The table lists 9 point defects in crystals that contain cadmium together with their density of states near the Fermi level and change in volume per atom, as calculated with PBEsol in Quantum ESPRESSO.

```
crystal     crystal structure                                                               defect  DOS within 0.4 eV of the Fermi level (states/eV per atom)  change in volume (%)
CdO                 rock salt                                                             12.5% In                                                       0.06                  0.98
CdGeN2                   P3m1                                                              12.5% C                                                       0.20                  0.43
Cd3Au              Cu3Au type                                           Pt-doped, cell of 32 atoms                                                       0.25                 -0.69
Ca2AlCd2As                P-6                                           Pb-doped, cell of 36 atoms                                                       0.27                  1.31
Cd                        hcp                                                             6.25% Al                                                       0.28                 -1.74
TaCd3                  P4/mmm  Ti-doped, +0.5% biaxial strain in the (001) plane, cell of 32 atoms                                                       0.44                  0.03
TiCdAg2O4               P-3m1                                           Zr-doped, cell of 32 atoms                                                       0.70                  2.80
SrCd                CsCl type                                            K-doped, cell of 32 atoms                                                       0.73                  0.60
CaLaCd2               Heusler                                                               25% Sc                                                       0.81                 -2.42
```

Knowing the density of states near the Fermi level of a crystal in this table tells us little about its change in volume per atom. Of the crystals in the table, Zr-doped TiCdAg2O4 has the largest change in volume per atom, at 2.80 %, and CaLaCd2 with 25% Sc the smallest, at -2.42 %.